The table lists the density and volume per atom of 9 elemental crystals, calculated with TM in ABACUS.

| crystal | structure | density (g/cm³) | volume per atom (Å³) |
|---|---|---|---|
| Na | bcc | 1.1 | 34.86 |
| Ti | bcc | 4.6 | 17.16 |
| I | Fmmm | 5.7 | 36.87 |
| Ge | I4_1/amd | 6.8 | 17.68 |
| Sb | R-3m | 6.9 | 29.34 |
| Cu | fcc | 9.3 | 11.31 |
| Mo | bcc | 10.2 | 15.55 |
| Ag | fcc | 10.8 | 16.65 |
| W | bcc | 19.7 | 15.51 |

The largest volume per atom in the table belongs to I, at 36.87 Å³, and the smallest volume per atom to Cu, at 11.31 Å³. The density mostly decreases as the volume per atom increases, so a larger volume per atom usually means a lower density. Sb and Ti run against this tendency. Sb has the larger volume per atom of the two (29.34 Å³ against 17.16 Å³), yet its density is higher (6.9 g/cm³ against 4.6 g/cm³). The higher density of Sb relative to Ti arises despite its larger volume per atom. It follows from the heavier atoms of Sb. Their mean mass is 121.8 u, compared with 47.9 u for Ti. As density equals mean atomic mass over volume per atom, this explains the result.